Runs with r2SCAN+D3(BJ) in VASP 6.6.1 give the defect formation energy, outward shift of the neighbours and maximum shift of a host atom of 8 selenium vacancies in crystals that contain selenium shown below.

```
crystal	crystal structure	defect	defect formation energy (eV)	mean outward shift of neighbours (Å)	max. shift of a host atom (Å)
BiSe	P-3m1	Se vacancy (site 1 of 3), cell of 35 atoms	2.048	-0.2	0.22
NbW3Se8	Pmm2	Se vacancy (site 4 of 4), cell of 23 atoms	2.678	-0.1	0.15
NbW3Se6S2	P3m1	Se vacancy (site 5 of 6), cell of 35 atoms	3.466	-0.1	0.05
NbSnSe4	P-3m1	Se vacancy (next to 3 Sn), cell of 23 atoms	1.615	0.0	0.58
Pt5Te2Se8	P-3m1	Se vacancy (site 4 of 4), cell of 44 atoms	2.042	0.0	0.15
Pt2SnSe6	P-3m1	Se vacancy (site 1 of 3), cell of 35 atoms	2.159	0.1	0.09
As2Se3	C2/m	Se vacancy (site 2 of 3), cell of 29 atoms	0.872	0.1	0.68
HfTiSe2S2	P2/m	Se vacancy, cell of 23 atoms	2.868	0.3	0.35
```

A larger maximum shift of a host atom mostly comes with a lower defect formation energy. Not every pair follows the rule. The maximum shift of a host atom of the Se vacancy in HfTiSe2S2 is larger than that of the Se vacancy in Pt5Te2Se8, 0.35 Å against 0.15 Å, yet its defect formation energy, 2.868 eV, is higher than that of the Se vacancy in Pt5Te2Se8, 2.042 eV. The maximum shift of a host atom is largest for the Se vacancy in As2Se3, at 0.68 Å, and smallest for the Se vacancy in NbW3Se6S2, at 0.05 Å.

The defect energies use the pure elements as the source and sink of atoms. The defects themselves are neutral.